Table: lattice parameter a, maximum zone-centre phonon frequency without LO shift and minimum optical phonon frequency for crystals of space group P-3m1 that contain nitrogen

Below are calculated lattice parameter a, maximum zone-centre phonon frequency without LO shift and minimum optical phonon frequency for 12 crystals of space group P-3m1 that contain nitrogen. The method throughout is MACE-MPA-0, and the code is MACE.

<table>
<tr><th>crystal</th><th>a (Å)</th><th>max. phonon at Γ, no LO shift (cm⁻¹)</th><th>min. optical phonon at Γ (cm⁻¹)</th></tr>
<tr><td>WMo3N4</td><td>2.83</td><td>615.98</td><td>96</td></tr>
<tr><td>Cr3CN2</td><td>2.85</td><td>550.98</td><td>−68</td></tr>
<tr><td>Zr2SiN3</td><td>3.08</td><td>571.91</td><td>125</td></tr>
<tr><td>TiNb2CN2</td><td>3.14</td><td>506.32</td><td>71</td></tr>
<tr><td>Zr3HfRu2N6</td><td>3.15</td><td>430.75</td><td>46</td></tr>
<tr><td>ZrHf3Nb2N6</td><td>3.19</td><td>492.13</td><td>63</td></tr>
<tr><td>YGa2N3</td><td>3.22</td><td>550.80</td><td>−148</td></tr>
<tr><td>GaIn2N3</td><td>3.22</td><td>525.74</td><td>76</td></tr>
<tr><td>Zr2HfCN2</td><td>3.26</td><td>519.24</td><td>95</td></tr>
<tr><td>ZrHf2C2N</td><td>3.27</td><td>578.75</td><td>91</td></tr>
<tr><td>Zr8Al2C3N3</td><td>3.30</td><td>553.10</td><td>44</td></tr>
<tr><td>Li2SnN2</td><td>3.31</td><td>513.50</td><td>212</td></tr>
</table>

Of all the entries, Li2SnN2 has the largest lattice parameter a, at 3.31 Å, and WMo3N4 has the smallest, at 2.83 Å. As far as this table goes, the lattice parameter a and the maximum zone-centre phonon frequency without LO shift are not related in any obvious way. For those new to these tables: negative frequencies are how imaginary modes are written here. Any such mode tells us the structure is not stable as built.